## Crystals that contain manganese compared by degree of spin polarisation near the Fermi level, net spin moment per atom and density of states near the Fermi level

Each row is one of 11 crystals that contain manganese, with its calculated degree of spin polarisation near the Fermi level, net spin moment per atom and density of states near the Fermi level. The method was PBEsol, and the program was SIESTA 5.4.2. The geometries come from an earlier relaxation with r2SCAN.

| crystal | structure | degree of spin polarisation (%) | net moment per atom (μB) | DOS within 0.2 eV of the Fermi level (states/eV per atom) |
|---|---|---|---|---|
| Mn3Pb | Cu3Au type | 55.7 | 2.754 | 1.370 |
| MnCo5Pt2 | I4/mmm | 48.4 | 1.582 | 1.211 |
| La2MnAlSe6 | Fm-3m | 85.5 | 0.401 | 0.200 |
| MnFe2Pt5 | I4/mmm | 26.2 | 1.489 | 0.880 |
| MnCo5Pd2 | I4/mmm | 64.5 | 1.599 | 1.069 |
| MnCo2Pb | Heusler | 44.0 | 1.289 | 0.443 |
| Ba2MnMoO6 | Fm-3m | 21.5 | 0.476 | 0.216 |
| Mn4AsC2Cl | P-6m2 | 27.1 | 1.190 | 0.524 |
| Sr3Mn2O5 | Immm | 17.2 | 0.685 | 0.183 |
| Mn3Ge | Cu3Au type | 56.4 | 1.807 | 1.141 |
| Mn4AlInB4 | Cmmm | 13.1 | 0.557 | 0.882 |

Where the net spin moment per atom is larger, the density of states near the Fermi level is mostly higher too. Exceptions exist. Take MnCo2Pb: its net spin moment per atom, 1.289 μB, is larger than that of Mn4AlInB4, 0.557 μB. Yet its density of states near the Fermi level, 0.443 states/eV per atom, is lower than that of Mn4AlInB4, 0.882 states/eV per atom. Sr3Mn2O5 and Ba2MnMoO6 likewise go against the tendency. With 0.685 μB, Sr3Mn2O5 has the larger net spin moment per atom of the two. Ba2MnMoO6 has 0.476 μB. Yet the density of states near the Fermi level of Sr3Mn2O5, 0.183 states/eV per atom, is lower than that of Ba2MnMoO6, 0.216 states/eV per atom.